## Calculated effective electron mass, volume per atom and formation energy of crystals that contain mercury

The following table summarises calculated effective electron mass, volume per atom and formation energy for 15 crystals that contain mercury, obtained with PBEsol in GPAW 26.7.0. Unlike the other columns, the mean atomic mass does not come from the calculations. It is fixed by the formula of each crystal.

| crystal | electron mass (mₑ) | volume per atom (Å³) | formation energy (eV/atom) | mean atomic mass (u) |
|---|---|---|---|---|
| TiHgB2O6 (R-3) | 1.07 | 10.395 | −2.218 | 37 |
| K2HgCl2F2 (I4/mmm) | 0.65 | 26.538 | −1.762 | 55 |
| Cs2CdHgBr6 (P-3m1) | 0.44 | 34.135 | −1.294 | 106 |
| ZnHgSiS4 (I-4) | 0.24 | 21.220 | −0.571 | 60 |
| CdHgSn2Te4 (Cm) | 0.19 | 30.843 | −0.197 | 133 |
| ZnHgSiSe2S2 (C2) | 0.17 | 22.801 | −0.486 | 74 |
| Ga2HgS4 (P1) | 0.17 | 22.181 | −0.553 | 67 |
| Al3InHg2Se8 (C2) | 0.14 | 25.951 | −0.616 | 88 |
| KLiHgTe2 (I-4m2) | 0.09 | 30.028 | −0.740 | 100 |
| Zn3HgSe2S2 (P3m1) | 0.09 | 22.303 | −0.577 | 77 |
| Zn5HgTe6 (Cm) | 0.07 | 28.737 | −0.359 | 108 |
| Zn3CdHgTe5 (Cm) | 0.05 | 30.161 | −0.344 | 115 |
| ZnCdHg2S4 (P3m1) | 0.05 | 23.694 | −0.448 | 88 |
| MgCdHgTe3 (P3m1) | 0.04 | 33.885 | −0.452 | 120 |
| Zn2HgSe3 (Imm2) | 0.04 | 24.301 | −0.514 | 95 |

The two ends of the range in volume per atom are marked by Cs2CdHgBr6, with 34.135 Å³, and by TiHgB2O6, with 10.395 Å³. Sorting the crystals by volume per atom reveals a general tendency for the mean atomic mass to be higher where the volume per atom is larger. A counterexample is provided by K2HgCl2F2, whose volume per atom of 26.538 Å³ is larger than the 22.303 Å³ of Zn3HgSe2S2, while its mean atomic mass of 55 u is lower than that of Zn3HgSe2S2, which is 77 u.